# Band gap and formation energy of crystals that contain nitrogen

For 6 crystals that contain nitrogen, band gap and formation energy were computed. The method was PBE, and the program was Quantum ESPRESSO. The table shows the results. Unlike the other values, the mean atomic mass is fixed by the formula.

```
crystal          band gap (eV)  mean atomic mass (u)  formation energy (eV/atom)
Ga5In3N8 (P3m1)            0.2                    50                      -0.188
Zr2VCN2 (P3m1)             0.0                    46                      -1.245
AlGaB2N4 (P3m1)            3.6                    22                      -0.672
GeC2N4 (Pn-3m)             4.5                    22                       0.230
TaMoN2 (P3m1)              0.0                    76                      -0.458
HfNb3N4 (Imm2)             0.0                    64                      -1.266
```

Crystals with a larger band gap mostly have a lower mean atomic mass. Compare Ga5In3N8 and Zr2VCN2. For Ga5In3N8, the band gap is 0.2 eV, for Zr2VCN2 it is 0.0 eV. So the band gap of Ga5In3N8 is larger. But the mean atomic mass of Ga5In3N8, 50 u, is higher than that of Zr2VCN2, 46 u.

Calculated band gaps from PBE usually fall short of measured band gaps.